The table below lists the change in volume per atom, density of states near the Fermi level and distance to the site's neighbours of 13 phosphorus-doped crystals, all calculated with PBE in VASP.

```
crystal     crystal structure                                                              defect  change in volume (%)  DOS within 0.4 eV of the Fermi level (states/eV per atom)  mean distance to neighbours (Å)
HfNbC2                  P-6m2                                           P-doped, cell of 36 atoms                  2.51                                                      0.358                             2.46
PdTeSe                   P3m1                                           P-doped, cell of 27 atoms                 -0.94                                                      0.443                             2.46
Cu2Sb                  P4/nmm                                           P-doped, cell of 24 atoms                 -2.24                                                      0.302                             2.61
W2MoC3                  P-6m2                                           P-doped, cell of 24 atoms                  3.43                                                      0.172                             2.32
Ti2CN                I4_1/amd                                           P-doped, cell of 32 atoms                  3.74                                                      0.320                             2.31
Sc2Nb2BC                   Cm                                           P-doped, cell of 24 atoms                  3.07                                                      0.617                             2.46
Zr2CN                   P-3m1                                           P-doped, cell of 36 atoms                  2.14                                                      0.266                             2.49
HfC                    I4/mmm  P-doped, −0.8% biaxial strain in the (001) plane, cell of 32 atoms                  1.27                                                      0.152                             2.44
Cu4SbAs                  P4mm                                           P-doped, cell of 24 atoms                 -0.88                                                      0.316                             2.60
SnAs                rock salt                                           P-doped, cell of 32 atoms                 -0.68                                                      0.374                             2.84
W2C                     P-31m                                           P-doped, cell of 27 atoms                  3.16                                                      0.590                             2.32
Li2Mg3As2S             P4/mmm                                           P-doped, cell of 32 atoms                  0.83                                                      0.219                             2.57
NbMoCN                   P3m1                                           P-doped, cell of 32 atoms                  3.02                                                      0.438                             2.36
```

The change in volume per atom is largest for P-doped Ti2CN and smallest for P-doped Cu2Sb, at 3.74 % and -2.24 % respectively. Crystals with a larger change in volume per atom mostly show a smaller distance to the site's neighbours, with some exceptions. One exception is P-doped Li2Mg3As2S against P-doped PdTeSe: P-doped Li2Mg3As2S has the larger change in volume per atom (0.83 % against -0.94 %), yet its distance to the site's neighbours is larger, at 2.57 Å compared with 2.46 Å. The same happens with P-doped HfNbC2 and P-doped HfC: P-doped HfNbC2 has the larger change in volume per atom (2.51 % vs 1.27 %), while its distance to the site's neighbours (2.46 Å) is larger than that of P-doped HfC (2.44 Å). The 8 crystals that contain carbon have a mean change in volume per atom of 2.79 %, compared with -0.78 % for the rest.